Mean nearest-neighbour distance and density of states near the Fermi level computed for films with (010) faces

For 16 films with (010) faces, mean nearest-neighbour distance and density of states near the Fermi level were calculated with r2SCAN using VASP and are tabulated below.

```
crystal	crystal structure	film	mean nearest-neighbour distance (Å)	DOS within 0.2 eV of the Fermi level (states/eV per atom)
Ti3MoN2(010)	Imm2	4.2 Å	2.012	0.887
Ti2WMoC4(010)	C2/m	6.1 Å	2.055	0.452
Ti3CN2(010)	Cmmm	6.4 Å	2.074	0.272
HfTi2CN2(010)	Immm	8.8 Å	2.111	0.306
Hf3Ti2C5(010)	Immm	4.5 Å	2.145	0.188
HfTiC(010)	Cmmm	3.8 Å	2.154	1.104
CuAsS(010)	Pnma	7.5 Å	2.237	0.286
NiSi(010)	Pmmn	9.8 Å	2.305	0.345
CoNiGe2(010)	Pmn2_1	5.3 Å	2.342	0.947
TiIrSi2(010)	Pmc2_1	9.3 Å	2.390	0.609
MoAsP(010)	Cmc2_1	5.7 Å	2.404	0.629
IrGe(010)	Pnma	5.3 Å	2.427	0.415
TaNbP2(010)	Pmm2	14.9 Å	2.489	0.347
W2MoSi4Ge2(010)	C2/m	4.6 Å	2.513	0.521
HfTiSiGe(010)	P2_1/m	3.7 Å	2.580	1.027
NbAl6W(010)	C2/m	7.7 Å	2.642	0.407
```

The mean nearest-neighbour distance is largest for NbAl6W(010) (2.642 Å) and smallest for Ti3MoN2(010) (2.012 Å). These entries show no clear dependence of the density of states near the Fermi level on the mean nearest-neighbour distance. The mean nearest-neighbour distance hardly separates Hf3Ti2C5(010) (2.145 Å) from HfTiC(010) (2.154 Å), while the density of states near the Fermi level does, at 0.188 states/eV per atom and 1.104 states/eV per atom.